Calculated density and formation energy of crystals of space group R-3m

Calculations with WC in GPAW were carried out for 9 crystals of space group R-3m, and the resulting density and formation energy are tabulated below.

| crystal | density (g/cm³) | formation energy (eV/atom) |
|---|---|---|
| YHg | 8.9 | -0.444 |
| YInN2 | 7.2 | -0.856 |
| Fe6SiSn | 8.4 | -0.135 |
| YGaN2 | 6.6 | -0.922 |
| RbBiTe2 | 6.0 | -0.591 |
| InAlN2 | 6.8 | -0.446 |
| YAlN2 | 5.3 | -1.385 |
| BaHgTe2 | 7.1 | -0.767 |
| Mg2SeS | 3.5 | -1.391 |

Crystals with a higher formation energy are generally found to have a higher density as well, although the trend is not followed in every case. The trend does not hold for RbBiTe2 and YInN2: although RbBiTe2 has the higher formation energy of the two (-0.591 eV/atom against -0.856 eV/atom), its density of 6.0 g/cm³ is lower than the 7.2 g/cm³ of YInN2. Along YAlN2 5.3 g/cm³, YGaN2 6.6 g/cm³, YInN2 7.2 g/cm³, where one element moves down its group while the rest is kept fixed, the density increases steadily. At one end of the range lies YHg, whose density of 8.9 g/cm³ is the highest in the table. At the other end lies Mg2SeS, with 3.5 g/cm³.